The numbers below are calculated, not measured. They give electron affinity, band gap and ionisation energy for 7 films with (001) faces that contain silicon, from LDA runs in CP2K 2026.2.

| crystal | crystal structure | film | electron affinity (eV) | band gap (eV) | ionisation energy (eV) |
|---|---|---|---|---|---|
| Zr3Si3S4O8(001) | – | 8 Å, S at the surface | 4.843 | 1.3 | 6.1 |
| Zr3Si3Se4O8(001) | – | 8 Å, Se at the surface | 4.522 | 0.3 | 4.9 |
| Si(001) | diamond | 13.6 Å, H-capped | 4.013 | 1.0 | 5.0 |
| SiGeO4(001) | P2_1/c | 4.7 Å | 3.847 | 4.6 | 8.4 |
| ZrSiO4(001) | – | 8 Å, O at the surface | 3.713 | 4.0 | 7.7 |
| MgSiO3(001) | Pnma | 7.1 Å | 3.670 | 3.4 | 7.1 |
| SiGe(001) | Pmma | 22.0 Å, H-capped | 3.650 | 0.6 | 4.3 |

If you sort by ionisation energy, the band gap mostly rises along with it. A higher ionisation energy tends to mean a larger band gap. Compare Zr3Si3Se4O8(001) with SiGe(001). Zr3Si3Se4O8(001) has a higher ionisation energy (4.9 eV against 4.3 eV). Its band gap, though, is smaller: 0.3 eV against 0.6 eV. The band gap ranges from 0.3 eV for Zr3Si3Se4O8(001) to 4.6 eV for SiGeO4(001).